We ran PBEsol calculations in GPAW for 18 films that contain hafnium, and the table shows the resulting mean nearest-neighbour distance, density of states near the Fermi level, work function and surface energy.

| crystal | crystal structure | film | mean nearest-neighbour distance (Å) | DOS within 0.2 eV of the Fermi level (states/eV per atom) | work function (eV) | surface energy (J/m²) |
|---|---|---|---|---|---|---|
| HfN(001) | rock salt | 9.0 Å | 2.184 | 0.442 | 2.25 | 1.796 |
| HfTiN2(110) | P4/mmm | 6.6 Å | 2.124 | 0.414 | 2.50 | 1.537 |
| HfAl(110) | Cmcm | 12.3 Å | 2.721 | 0.924 | 3.29 | 2.303 |
| HfTiSi4(110) | F222 | 4.2 Å | 2.460 | 0.478 | 3.65 | 2.118 |
| ZrHfC2(11-20) | R-3m | 8.2 Å | 2.241 | 0.402 | 3.69 | 3.720 |
| ZrHf2C3(001) | Immm | 14.7 Å | 2.263 | 0.300 | 3.69 | 3.882 |
| Hf4TiC5(100) | C2/m | 13.9 Å | 2.185 | 0.348 | 3.79 | 4.285 |
| HfTi2Nb3C6(100) | C2/m | 13.3 Å | 2.150 | 0.362 | 3.89 | 1.875 |
| Hf3Si2(100) | P4/mbm | 7.0 Å | 2.598 | 1.073 | 3.90 | 2.590 |
| Hf2Ag(001) | I4/mmm | 17.7 Å | 2.956 | 1.088 | 3.91 | 2.970 |
| Hf4CuAg(100) | C2/m | 17.0 Å | 2.837 | 1.161 | 3.96 | 2.846 |
| HfCu(110) | CsCl type | 4.5 Å | 2.609 | 1.510 | 3.99 | 1.950 |
| Hf2TiN3(10-10) | P-3m1 | 10.8 Å | 2.100 | 0.373 | 4.01 | 2.954 |
| HfCo2Si(110) | P4/mmm | 7.9 Å | 2.423 | 0.646 | 4.01 | 1.816 |
| HfTiC2(110) | P4/mmm | 11.2 Å | 2.191 | 0.188 | 4.29 | 1.825 |
| HfNiSi4(11-20) | R-3m | 5.5 Å | 2.344 | 0.508 | 4.57 | 1.675 |
| HfOs(110) | CsCl type | 11.4 Å | 2.739 | 0.621 | 4.61 | 2.871 |
| HfWTe8(100) | P422 | 6.5 Å | 2.817 | 0.734 | 4.68 | 0.222 |

If you sort by mean nearest-neighbour distance, Hf2Ag(001) comes out on top with 2.956 Å, while Hf2TiN3(10-10) sits at the bottom with 2.100 Å. Crystals with a larger mean nearest-neighbour distance tend to have a higher density of states near the Fermi level as well, though not in every case. An example that goes the other way: the mean nearest-neighbour distance of ZrHf2C3(001) (2.263 Å) is larger than that of HfTiN2(110) (2.124 Å), and still ZrHf2C3(001) has a lower density of states near the Fermi level, 0.300 states/eV per atom compared with 0.414 states/eV per atom.